The densities of states near the Fermi level of 16 crystals that contain tungsten were calculated with LDA by means of SIESTA. The values are reported in the table below. Relaxation of the crystal structures had been carried out with PBEsol before the present calculations were made. No calculation enters the mean atomic mass, which is fixed by the formula of each crystal.

```
crystal    structure  mean atomic mass (u)  DOS within 0.2 eV of the Fermi level (states/eV per atom)
TaNbW4         F-43m                168.20                                                       1.04
CoW5            Cmmm                163.02                                                       0.97
Ta2WMo2         Fmmm                147.53                                                       0.54
WMo2            Cmcm                125.25                                                       0.56
W4N3          I4/mmm                111.05                                                       0.69
W3Si4Ge2      I4/mmm                 89.90                                                       0.16
HfRuWN3         I4mm                 84.24                                                       0.53
W3Mo2N5        P-6m2                 81.35                                                       0.55
TiWC            Cmmm                 81.24                                                       0.51
WSi2          I4/mmm                 80.00                                                       0.08
WMoN2          P-3m1                 76.95                                                       0.44
CoWSi2Ge2     P4/mmm                 74.03                                                       0.34
WMoSi3Ge        Amm2                 72.78                                                       0.11
VWN2           P-6m2                 65.70                                                       0.47
NbWSi4          C2/m                 64.85                                                       0.26
NbAl6W          C2/m                 54.83                                                       0.42
```

The density of states near the Fermi level and the mean atomic mass are broadly related in the same sense, a higher density of states near the Fermi level usually going with a higher mean atomic mass. The tendency does not hold for VWN2 and W3Si4Ge2. Here VWN2 has the higher density of states near the Fermi level (0.47 states/eV per atom, against 0.16 states/eV per atom for W3Si4Ge2), but its mean atomic mass, 65.70 u, is lower than the 89.90 u found for W3Si4Ge2. Another deviation is observed for NbAl6W and WSi2. Of the two, the higher density of states near the Fermi level belongs to NbAl6W, at 0.42 states/eV per atom against 0.08 states/eV per atom, whereas the mean atomic mass of NbAl6W is lower, at 54.83 u against 80.00 u.